Table: maximum zone-centre phonon frequency without LO shift, density and formation energy for crystals of space group Pm

We ran PET-OMat-S calculations in UPET on 7 crystals of space group Pm and collected their maximum zone-centre phonon frequency without LO shift, density and formation energy in the table below.

| crystal | max. phonon at Γ, no LO shift (cm⁻¹) | density (g/cm³) | formation energy (eV/atom) |
|---|---|---|---|
| Co2Pd3Pt2Si | 244 | 12.66 | -0.1300 |
| CoNi3Pt4Si8 | 433 | 9.41 | -0.5687 |
| V3Bi3N8 | 910 | 6.47 | -0.0207 |
| Fe3Co3Ni5Pt | 267 | 10.03 | -0.0889 |
| ZrCu2PbS4 | 332 | 5.65 | -0.7475 |
| Fe3CoSe2S2 | 416 | 6.91 | -0.2410 |
| NiPd2PtGe4 | 244 | 9.83 | -0.4014 |

If we take only the 4 crystals that contain platinum, the maximum zone-centre phonon frequency without LO shift averages 297 cm⁻¹. Over the remaining crystals it averages 553 cm⁻¹. Crystals with a higher density tend to have a lower maximum zone-centre phonon frequency without LO shift, though this is a tendency and not a strict rule. For CoNi3Pt4Si8 and ZrCu2PbS4 the rule breaks down. The density is 9.41 g/cm³ for CoNi3Pt4Si8 and 5.65 g/cm³ for ZrCu2PbS4, while the maximum zone-centre phonon frequency without LO shift is 433 cm⁻¹ for CoNi3Pt4Si8 and 332 cm⁻¹ for ZrCu2PbS4, so the maximum zone-centre phonon frequency without LO shift of CoNi3Pt4Si8 is higher.